**Results for crystals of space group I4/mcm that contain tellurium: band gap, volume per atom and density**

The table lists the band gap, volume per atom and density of 17 crystals of space group I4/mcm that contain tellurium. All values were calculated with r2SCAN in VASP.

```
crystal   band gap (eV)  volume per atom (Å³)  density (g/cm³)
CdPbTe2            0.47                  30.6             7.81
ZnPbTe2            0.20                  28.6             7.65
In4PbTe3           0.00                  31.4             6.94
GaTlTe2            0.87                  31.8             6.92
GaAgTe2            0.00                  26.7             6.72
GaCuTe2            0.00                  24.8             6.50
AlTlTe2            0.97                  32.0             6.31
YTlTe2             1.45                  36.1             6.30
InTe               0.19                  33.3             6.04
BaTe2              0.74                  39.5             5.50
SrTe2              0.54                  35.3             5.38
AlInTe2            0.16                  31.3             5.26
LiGaTe2            0.33                  27.2             5.07
RbInTe2            1.47                  37.5             5.05
AlGaTe2            0.58                  29.0             5.04
K4PbTe3            1.38                  36.8             4.21
KAlTe2             2.15                  32.8             4.07
```

The table shows a link between the two properties. A larger volume per atom mostly comes with a larger band gap. Compare BaTe2 with KAlTe2. The volume per atom is larger for BaTe2 (39.5 Å³) than for KAlTe2 (32.8 Å³). Still, the band gap of BaTe2 is smaller, at 0.74 eV against 2.15 eV. In4PbTe3 and LiGaTe2 also depart from the trend. With 31.4 Å³, In4PbTe3 has a larger volume per atom than LiGaTe2, which has 27.2 Å³. The band gap of In4PbTe3 (0.00 eV) is still smaller than the band gap of LiGaTe2 (0.33 eV). Consider AlGaTe2 29.0 Å³, AlInTe2 31.3 Å³, AlTlTe2 32.0 Å³. Only one element changes, going down its group. The volume per atom grows each time. The volume per atom averages 27.9 Å³ over the 5 crystals that contain gallium. Over the rest it averages 33.8 Å³.